### Longitudinal speed of sound, minimum optical phonon frequency and Poisson's ratio of crystals that contain mercury

Below are longitudinal speed of sound, minimum optical phonon frequency and Poisson's ratio of 13 crystals that contain mercury, calculated with PET-MAD-S 1.6 using UPET.

\begin{tabular}{lrrrr}
\hline
crystal & structure & longitudinal speed of sound (km/s) & min. optical phonon at Γ (cm⁻¹) & Poisson's ratio \\
\hline
MgHg2Te2Se & P3m1 & 2.84 & 10.84 & 0.395 \\
HgSnBi2 & R3m & 2.48 & 21.11 & 0.392 \\
HgCdTe2 & P-4m2 & 2.74 & 19.07 & 0.389 \\
Hg4TeSe3 & Pmm2 & 2.77 & 20.29 & 0.373 \\
Cd4Hg2Te3Se3 & P3m1 & 3.04 & 15.66 & 0.364 \\
Hg4Se3S & P3m1 & 2.96 & 21.57 & 0.363 \\
Hg3Os4Si3 & C2/m & 3.70 & 30.44 & 0.361 \\
Mg5HgTe4Se2 & P3m1 & 3.61 & 19.12 & 0.348 \\
Mg2Hg2TeSe3 & Cm & 3.32 & 22.07 & 0.347 \\
Mg2HgTe2S & P3m1 & 3.56 & 26.70 & 0.339 \\
Zn6BeHgS8 & P3m1 & 5.06 & 23.14 & 0.312 \\
BeHgS2 & P3m1 & 4.30 & 58.67 & 0.312 \\
Zn3HgTe2Se2 & P3m1 & 3.54 & 24.77 & 0.309 \\
\hline
\end{tabular}

- On the whole, Poisson's ratio runs against minimum optical phonon frequency: where the minimum optical phonon frequency is higher, the Poisson's ratio tends to be lower.
- The trend does not hold for HgSnBi2 and Cd4Hg2Te3Se3. Although the minimum optical phonon frequency of HgSnBi2 is higher (21.11 cm⁻¹ versus 15.66 cm⁻¹), its Poisson's ratio is higher (0.392 versus 0.364).
- The tendency also fails for Hg3Os4Si3 and Zn6BeHgS8. Although Hg3Os4Si3 has the higher minimum optical phonon frequency of the two (30.44 cm⁻¹ versus 23.14 cm⁻¹), its Poisson's ratio is higher: 0.361 against 0.312.
- BeHgS2 and MgHg2Te2Se mark the two ends of the range in minimum optical phonon frequency, with 58.67 cm⁻¹ and 10.84 cm⁻¹.